**Comparison of crystals that contain silver by calculated heat capacity at 300 K, minimum optical phonon frequency, elastic constant C11 and linear thermal expansion coefficient at 300 K**

The heat capacity at 300 K, minimum optical phonon frequency, elastic constant C11 and linear thermal expansion coefficient at 300 K of 17 crystals that contain silver are listed in the table below. All values were calculated with PBEsol in Quantum ESPRESSO 7.5.

| crystal | isobaric heat capacity at 300 K (J/(K·mol of atoms)) | min. optical phonon at Γ (cm⁻¹) | C11 (GPa) | linear thermal expansion at 300 K (×10⁻⁶/K) |
|---|---|---|---|---|
| MgAgPdSn (F-43m) | 25.40 | 85.8 | 114 | 20 |
| SrAg2Ge2 (I4/mmm) | 25.09 | 58.5 | 128 | 17 |
| Al3Ag (Cu3Au type) | 24.82 | 97.1 | 153 | 22 |
| AgAu (P4/mmm) | 25.44 | 101.9 | 214 | 15 |
| Li2AgAu (Heusler) | 23.43 | 87.7 | 64 | 29 |
| YAlAg2 (Heusler) | 25.07 | 91.6 | 116 | 16 |
| ScAgO2 (P6_3/mmc) | 20.24 | 37.9 | 212 | 6 |
| InAg3 (Cu3Au type) | 25.81 | 97.4 | 121 | 20 |
| AlAg (WC type) | 24.66 | 137.0 | 146 | 18 |
| Li2AgGe (F-43m) | 23.29 | 142.3 | 78 | 23 |
| LiAg2Ge (Heusler) | 24.66 | 96.4 | 93 | 23 |
| AgMo3 (Cu3Au type) | 24.33 | 156.3 | 305 | 8 |
| MgZnAg2 (Heusler) | 25.17 | 100.8 | 104 | 21 |
| Li2InAg (F-43m) | 23.60 | 129.5 | 64 | 22 |
| TiInAg2 (Heusler) | 25.19 | 112.2 | 124 | 14 |
| BaAgSF (P4/nmm) | 24.52 | 49.4 | 110 | 21 |
| HfInAg2 (Heusler) | 25.23 | 111.6 | 134 | 13 |

The 4 crystals that contain lithium have a mean elastic constant C11 of 75 GPa, compared with 152 GPa for the remaining crystals. Crystals with a larger linear thermal expansion coefficient at 300 K tend to have a lower elastic constant C11.

An exception to this tendency is provided by Al3Ag and YAlAg2: Al3Ag has the larger linear thermal expansion coefficient at 300 K of the two (22 ×10⁻⁶/K against 16 ×10⁻⁶/K), yet its elastic constant C11 (153 GPa) is higher than that of YAlAg2 (116 GPa). AlAg and TiInAg2 likewise run counter to the trend, since for AlAg a larger linear thermal expansion coefficient at 300 K (18 ×10⁻⁶/K versus 14 ×10⁻⁶/K) is accompanied by a higher elastic constant C11 (146 GPa versus 124 GPa).